## Films that contain indium: electron affinity and band gap

Below are 10 films that contain indium. For each one the electron affinity and band gap were calculated with PBE, using the unnamed code.

```
crystal               crystal structure    film  electron affinity (eV)  band gap (eV)
YScInN3(010)                       Imm2   9.5 Å                    2.60           1.28
Sc3InN4(110)                     P4/mmm   6.8 Å                    2.84           1.08
In3AsP2(11-20)                     P3m1   4.3 Å                    3.58           1.73
Ga5InAs3P3(10-10)                  P31m  12.0 Å                    3.89           1.27
Al3In3Sb2AsP3(10-10)               P31m  18.9 Å                    4.01           0.42
In2Te2S(010)                         Cm   6.4 Å                    4.07           1.26
TaInO4(001)                        P2/c  10.4 Å                    4.09           2.63
In2AsP(110)                       I-42d  12.9 Å                    4.28           0.73
InAgSe2(110)                      I-42d   6.6 Å                    4.32           1.33
AlGa2In2As5(11-20)                  R3m   6.3 Å                    4.60           0.45
```

AlGa2In2As5(11-20) has the largest electron affinity in the table, 4.60 eV. The smallest electron affinity belongs to YScInN3(010), with 2.60 eV. Compare the electron affinity with the band gap. No clear pattern appears. In2Te2S(010) and TaInO4(001) have nearly the same electron affinity, 4.07 eV and 4.09 eV. Their band gap differs clearly: 1.26 eV against 2.63 eV.